## Computed mean nearest-neighbour distance, effective electron mass and minimum direct gap of selected crystals of space group P3m1

The mean nearest-neighbour distance, effective electron mass and minimum direct gap of 9 crystals of space group P3m1 are given in the table below. None of these values is measured: each was calculated with PBE+D3(BJ) in VASP 6.6.1.

```
crystal       mean nearest-neighbour distance (Å)  electron mass (mₑ)  minimum direct gap (eV)
CaClF                                        2.50                1.30                      5.0
LaGaTe3                                      2.84                0.67                      0.3
Mo4SeS7                                      2.41                0.65                      1.3
Zr4SeS7                                      2.57                0.58                      1.0
ZrSn3SeS7                                    2.59                0.48                      1.1
ScAlO3                                       1.88                0.45                      3.6
Sn4Se5S3                                     2.75                0.31                      0.8
Bi5SbTe5Se4                                  3.00                0.15                      0.3
Ga6In2Te3Se5                                 2.55                0.07                      0.3
```

The mean nearest-neighbour distance ranges from 1.88 Å for ScAlO3 up to 3.00 Å for Bi5SbTe5Se4. The data suggest that the minimum direct gap tends to decrease as the mean nearest-neighbour distance increases, even if not every crystal follows this. ZrSn3SeS7 and Ga6In2Te3Se5 are a case where the tendency fails, since ZrSn3SeS7 has the larger mean nearest-neighbour distance (2.59 Å compared with 2.55 Å) but a minimum direct gap that is larger (1.1 eV compared with 0.3 eV).